This table holds calculated densities of states near the Fermi level for 18 crystals that contain bismuth. The calculations used WC and were run in FLEUR. All structures had first been relaxed using PBEsol. Mean atomic mass comes from the chemical formula, not from the calculations.

```
crystal                mean atomic mass (u)  DOS within 0.2 eV of the Fermi level (states/eV per atom)
GaBi (zinc blende)                   139.35                                                       0.11
CaZrPd4Bi2 (R-3m)                    121.87                                                       0.25
SnBi (I-4m2)                         163.84                                                       0.53
NiBi (NiAs type)                     133.84                                                       0.63
PdBi (NiAs type)                     157.70                                                       0.48
Ag4Bi3Sb (P-6m2)                     147.52                                                       0.44
MgReBiSb (I4/mmm)                    135.31                                                       0.77
Na2ScBiSb (P4/nmm)                    84.34                                                       0.82
Li2CuBi (Heusler)                     71.60                                                       0.34
Cu2AuBi (F-43m)                      133.26                                                       0.47
MnBi (NiAs type)                     131.96                                                       0.51
LuPtBi (half-Heusler)                193.01                                                       0.07
InGeBiTe4 (I-4m2)                    129.55                                                       0.37
CaBi2 (Cmcm)                         152.68                                                       0.40
YBiTeSe (R3m)                        126.11                                                       0.52
ScFe2BiO6 (C2/m)                      46.16                                                       0.52
HoBi (rock salt)                     186.95                                                       8.93
PdBi2 (P31m)                         174.79                                                       0.43
```

No clear link between the density of states near the Fermi level and the mean atomic mass is seen here. With 0.51 states/eV per atom and 0.52 states/eV per atom, the densities of states near the Fermi level of MnBi and ScFe2BiO6 nearly match. Their mean atomic masses, 131.96 u and 46.16 u, do not. For HoBi the density of states near the Fermi level is 8.93 states/eV per atom, the highest value here. For LuPtBi it is 0.07 states/eV per atom, the lowest value.